## Screening point defects in crystals that contain oxygen by change in volume per atom, maximum gap near the Fermi level and distance to the site's neighbours

Here we give the change in volume per atom, maximum gap near the Fermi level and distance to the site's neighbours for 11 point defects in crystals that contain oxygen. These are calculated values, obtained with PBE in VASP 6.6.1.

| crystal | crystal structure | defect | change in volume (%) | max. gap near the Fermi level (eV) | mean distance to neighbours (Å) |
|---|---|---|---|---|---|
| ScGaO3 | R-3 | Zn-doped, cell of 40 atoms | -0.3 | 3.87 | 2.171 |
| HfSnO4 | Cmmm | Sb-doped, cell of 24 atoms | 1.1 | 1.26 | 2.122 |
| BaZrO3 | cubic perovskite | 25% Fe | -4.3 | 0.89 | 2.023 |
| LiNbWO6 | R3 | Na-doped, cell of 36 atoms | 2.7 | 2.64 | 2.388 |
| LiAuO | I4/mmm | 25% Pb | 15.9 | 0.65 | 2.625 |
| PbTiO3 | P4mm | 16.7% Ta | -2.3 | 2.09 | 1.856 |
| LaYTa2O8 | P2 | P-doped, cell of 24 atoms | 3.9 | 1.24 | 2.435 |
| ScGa2InO6 | R3 | Si-doped, cell of 40 atoms | -1.3 | 2.47 | 1.873 |
| MgZn2CdO4 | Pm | In-doped, cell of 32 atoms | 2.5 | 0.42 | 2.131 |
| ZrHf2TiO8 | Pmm2 | N-doped, cell of 24 atoms | 0.7 | 1.90 | 1.969 |
| MgSO4 | Cmcm | 25% Cu | 1.0 | 4.10 | 2.163 |

The change in volume per atom ranges from -4.3 % for BaZrO3 with 25% Fe to 15.9 % for LiAuO with 25% Pb. There is a general trend for the change in volume per atom and the distance to the site's neighbours to rise together, although it does not hold for every crystal. The rule does not hold for every pair. Although Sb-doped HfSnO4 has the larger change in volume per atom (1.1 %, compared with -0.3 % for Zn-doped ScGaO3), its distance to the site's neighbours of 2.122 Å is smaller than the 2.171 Å of Zn-doped ScGaO3.